For 19 crystals that contain carbon I calculated the density and volume per atom with PBE, running the calculations in VASP 6.6.1. The results are in the table that follows. The mean atomic mass is not a result of the calculations. It follows from the formula.

```
crystal	density (g/cm³)	volume per atom (Å³)	mean atomic mass (u)
BaC (zinc blende)	3.6	34.6	74.7
Sn5C (P3m1)	5.7	29.6	100.9
K2ScZnC6N6 (Fm-3m)	1.6	22.3	21.5
Zr2C (Fmmm)	6.4	16.9	64.8
ZrC (wurtzite)	5.6	15.4	51.6
Zn4C (P-43m)	6.1	14.9	54.7
Sn2C3 (P-4m2)	6.7	13.6	54.7
Re2C3 (Pm-3m)	11.1	12.2	81.7
SrC8 (P6/mmm)	2.9	11.8	20.4
GaC2 (Pnnm)	4.6	11.3	31.2
ZnC (rock salt)	6.0	10.6	38.7
NbC2 (P4/mmm)	6.1	10.6	39.0
SiC (Cmcm)	3.3	10.1	20.0
LiC4 (Cmmm)	1.9	9.6	11.0
Zn2C3 (P-3m1)	5.9	9.5	33.4
CrCN (P-6m2)	5.0	8.7	26.0
RuC2 (I4_1/amd)	8.1	8.6	41.7
TiC3 (P-6m2)	4.1	8.4	21.0
BeC (Cmcm)	2.6	6.6	10.5
```

A higher mean atomic mass usually goes with a higher density here. The tendency does not hold for BaC and ZnC. The mean atomic mass of BaC is 74.7 u and that of ZnC is 38.7 u, but the density of BaC, 3.6 g/cm³, is lower than the 6.0 g/cm³ of ZnC.

Compared with ZnC, BaC has the heavier atoms and still the lower density, because its volume per atom of 34.6 Å³ exceeds the 10.6 Å³ of ZnC. I find the highest density for Re2C3, 11.1 g/cm³, and the lowest for K2ScZnC6N6, 1.6 g/cm³.